The values below are formation energy, volume per atom and density of 11 crystals of space group P1, computed with PBE as implemented in SIESTA 5.4.2. Mean atomic masses are taken from the formulas, while all other values are calculated.

| crystal | formation energy (eV/atom) | mean atomic mass (u) | volume per atom (Å³) | density (g/cm³) |
|---|---|---|---|---|
| HfTiW2O8 | -2.4606 | 60 | 10.770 | 9.277 |
| Co2Ni2Si3Ge | -0.4145 | 49 | 12.465 | 6.530 |
| YInSiGeO7 | -2.4221 | 38 | 13.471 | 4.667 |
| BaSr3In4O10 | -2.2334 | 57 | 16.634 | 5.654 |
| Li2AsPSe4 | -0.5732 | 54 | 22.574 | 4.006 |
| AlGaIn2Se3S3 | -0.6178 | 66 | 22.812 | 4.800 |
| Zn3CdHg2S6 | -0.6313 | 75 | 23.467 | 5.319 |
| MgZn2HgSe2S2 | -0.7420 | 72 | 24.822 | 4.831 |
| Mg5ZnHg2Se4S4 | -1.0009 | 65 | 26.013 | 4.118 |
| In5BAs4P2 | -0.0665 | 79 | 26.761 | 4.894 |
| AlIn5SbAs3PN | -0.1737 | 83 | 26.775 | 5.130 |

Crystals with a higher mean atomic mass mostly have a larger volume per atom as well, though not without exception. HfTiW2O8 has a higher mean atomic mass than YInSiGeO7 (60 u against 38 u), yet its volume per atom is smaller: 10.770 Å³ against 13.471 Å³. A mean volume per atom of 13.625 Å³ holds for the 3 crystals that contain oxygen, and a mean of 23.211 Å³ for all others. The largest volume per atom in the table belongs to AlIn5SbAs3PN (26.775 Å³), the smallest to HfTiW2O8 (10.770 Å³).